In the table below are the bulk modulus, mean nearest-neighbour distance and elastic constant C13 of 6 crystals that contain lanthanum. These values were not taken from elsewhere but calculated by us with PBEsol in the unnamed code.

| crystal | structure | bulk modulus (GPa) | mean nearest-neighbour distance (Å) | C13 (GPa) |
|---|---|---|---|---|
| LaAl2BiO6 | P-3m1 | 159 | 1.96 | 145.3 |
| La2Ag17 | R-3m | 100 | 2.81 | 71.7 |
| LaMg2Ge2 | P-3m1 | 57 | 2.80 | 42.1 |
| CsLaS2 | R-3m | 40 | 3.04 | 24.9 |
| La2Mg17 | R-3m | 39 | 3.03 | 16.6 |
| La2BiTe | I4_1/amd | 57 | 3.24 | 11.8 |

On the whole, crystals with a higher elastic constant C13 tend to have a smaller mean nearest-neighbour distance, although the trend is not without exceptions. The comparison between La2Ag17 and LaMg2Ge2 runs the other way. Although the elastic constant C13 of La2Ag17 is higher, at 71.7 GPa against 42.1 GPa, its mean nearest-neighbour distance is larger, at 2.81 Å against 2.80 Å. Among these crystals, La2BiTe has the largest mean nearest-neighbour distance, at 3.24 Å, while LaAl2BiO6 has the smallest, at 1.96 Å.